## Mean nearest-neighbour distance and density of crystals that contain zinc

This table summarizes calculated values of mean nearest-neighbour distance and density for 12 crystals that contain zinc. Each value comes from PBE+D3, as implemented in VASP.

| crystal | structure | mean nearest-neighbour distance (Å) | density (g/cm³) |
|---|---|---|---|
| ZnS | wurtzite | 2.3306 | 4.146 |
| ZnCd2Hg2S5 | Imm2 | 2.4842 | 5.848 |
| ZnSe | NiAs type | 2.6667 | 6.320 |
| Zn2SeS | P3m1 | 2.3632 | 4.756 |
| Ca4Li2ZnCd | R-3m | 3.2329 | 2.699 |
| ZnTe | wurtzite | 2.6435 | 5.627 |
| ZnCu | P4mm | 2.5120 | 8.608 |
| Mg3ZnSe4 | Cmmm | 2.6928 | 4.721 |
| ZnCdO2 | Cmmm | 2.0425 | 5.780 |
| Mg3ZnS4 | Cmmm | 2.5703 | 3.219 |
| MgZn2O3 | P6_3mc | 1.9879 | 4.627 |
| Mg3ZnO4 | Cmmm | 2.1027 | 4.426 |

In terms of mean nearest-neighbour distance, the table spans from MgZn2O3, at 1.9879 Å, up to Ca4Li2ZnCd, at 3.2329 Å. There is no evident connection here between the density and the mean nearest-neighbour distance.